# Lattice parameter c and density of states near the Fermi level for a set of crystals of space group Pmm2 that contain germanium

For 6 crystals of space group Pmm2 that contain germanium, the lattice parameter c and density of states near the Fermi level were calculated with PBEsol using CP2K 2026.2, and the results are collected in the table below.

```
crystal   c (Å)  DOS within 0.2 eV of the Fermi level (states/eV per atom)
NiPdSiGe   4.99                                                       0.30
HfTiSiGe   4.56                                                       0.55
SiGeSn2    6.18                                                       0.09
TiWSiGe    4.84                                                       0.43
Ge2SnPb    6.47                                                       0.21
TiTaSiGe   4.64                                                       0.50
```

Crystals with a larger lattice parameter c tend to have a lower density of states near the Fermi level, although the relation is not strict. The tendency does not hold for Ge2SnPb and SiGeSn2. The lattice parameter c is 6.47 Å for Ge2SnPb and 6.18 Å for SiGeSn2, but the density of states near the Fermi level of Ge2SnPb, 0.21 states/eV per atom, is higher than the 0.09 states/eV per atom of SiGeSn2. Separating the 3 crystals that contain titanium from the remainder gives mean values of the density of states near the Fermi level of 0.49 states/eV per atom and 0.20 states/eV per atom, respectively.